The table below lists the elastic constant C13 and maximum zone-centre phonon frequency without LO shift of 10 crystals of space group R-3m, all calculated with PET-OMAD-S in UPET 0.3.1.

| crystal | C13 (GPa) | max. phonon at Γ, no LO shift (cm⁻¹) |
|---|---|---|
| Mg2GaIn3O8 | 99.34 | 604.15 |
| Ca2AsBr | 16.85 | 231.22 |
| V2SiC | 142.12 | 720.41 |
| MgZn4GaOs2 | 79.82 | 303.17 |
| SrAs2C | 23.90 | 1092.52 |
| Nb2SiC | 156.69 | 644.49 |
| Mg6AsP3 | 32.53 | 375.14 |
| YTaS2 | 110.45 | 332.68 |
| GaB12C2 | 16.89 | 1059.74 |
| Ru3W | 181.16 | 229.83 |

There is no obvious connection between the elastic constant C13 and the maximum zone-centre phonon frequency without LO shift across these crystals. Ca2AsBr and GaB12C2 have nearly the same elastic constant C13 (16.85 GPa and 16.89 GPa), yet their maximum zone-centre phonon frequency without LO shift differs clearly, at 231.22 cm⁻¹ and 1059.74 cm⁻¹. The mean maximum zone-centre phonon frequency without LO shift is 879.29 cm⁻¹ over the 4 crystals that contain carbon and 346.03 cm⁻¹ over the others. Looking at the maximum zone-centre phonon frequency without LO shift, the extremes are SrAs2C at 1092.52 cm⁻¹ and Ru3W at 229.83 cm⁻¹.